This table holds mean nearest-neighbour distance and maximum zone-centre phonon frequency without LO shift for 11 crystals that contain silicon. The calculations used MACE-MPA-0 as implemented in MACE.

| crystal | structure | mean nearest-neighbour distance (Å) | max. phonon at Γ, no LO shift (cm⁻¹) |
|---|---|---|---|
| VPtRu3Si5 | P4mm | 2.5139 | 396.85 |
| Si5GeSn2 | Cm | 2.4579 | 391.08 |
| PdPt3Si2 | Amm2 | 2.4464 | 382.96 |
| NiIrSiGe | Pm | 2.3789 | 386.85 |
| Si2Ge | P-3m1 | 2.3757 | 415.60 |
| ZrNbNi4Si4 | Cmmm | 2.3726 | 477.00 |
| Si4SnC | Cm | 2.1315 | 706.10 |
| Si3GeC | R3m | 2.1199 | 604.91 |
| Zr2NbSiO8 | P-4m2 | 1.9773 | 712.96 |
| Zn4SiSnO8 | P2/m | 1.9393 | 747.06 |
| Zr2HfSi2GeN8 | Cm | 1.8512 | 812.03 |

In most cases, the crystal with the higher maximum zone-centre phonon frequency without LO shift has the smaller mean nearest-neighbour distance. Not all crystals follow this. VPtRu3Si5 has a higher maximum zone-centre phonon frequency without LO shift than PdPt3Si2, 396.85 cm⁻¹ against 382.96 cm⁻¹. Its mean nearest-neighbour distance, 2.5139 Å, is still larger than the 2.4464 Å of PdPt3Si2.

In maximum zone-centre phonon frequency without LO shift, PdPt3Si2 sits at the bottom with 382.96 cm⁻¹. Zr2HfSi2GeN8 sits at the top with 812.03 cm⁻¹. Crystals that contain zirconium (3 of them) average 667.33 cm⁻¹ in maximum zone-centre phonon frequency without LO shift, the rest 503.93 cm⁻¹.